### Calculated change in volume per atom and density of states near the Fermi level of tin-doped crystals

We calculate the change in volume per atom and density of states near the Fermi level of 10 tin-doped crystals. We use r2SCAN and run the calculations in the unnamed code. The table below shows the results.

```
crystal   crystal structure                      defect  change in volume (%)  DOS within 0.4 eV of the Fermi level (states/eV per atom)
W3MoSi8                C2/m  Sn-doped, cell of 36 atoms                   1.9                                                      0.105
HfWN2                 P-6m2  Sn-doped, cell of 36 atoms                   1.0                                                      0.156
Si4GeC2                 R3m  Sn-doped, cell of 42 atoms                   1.3                                                      0.179
LaAl3Ag                I4mm  Sn-doped, cell of 45 atoms                   0.8                                                      0.276
Al3Cu                P4/mmm  Sn-doped, cell of 32 atoms                   2.1                                                      0.316
TiS                 WC type  Sn-doped, cell of 36 atoms                   2.6                                                      0.332
Zr5Ge3             P6_3/mcm  Sn-doped, cell of 32 atoms                   1.3                                                      0.505
Ti2CuSb3              P-4m2  Sn-doped, cell of 24 atoms                   0.2                                                      0.686
TiSe              NiAs type  Sn-doped, cell of 36 atoms                   4.1                                                      0.724
V3Ge                  Pm-3n  Sn-doped, cell of 32 atoms                   1.7                                                      1.157
```

Sn-doped W3MoSi8 shows the lowest density of states near the Fermi level, 0.105 states/eV per atom. Sn-doped V3Ge shows the highest, 1.157 states/eV per atom. Compare the density of states near the Fermi level with the change in volume per atom. No clear trend links them in this set.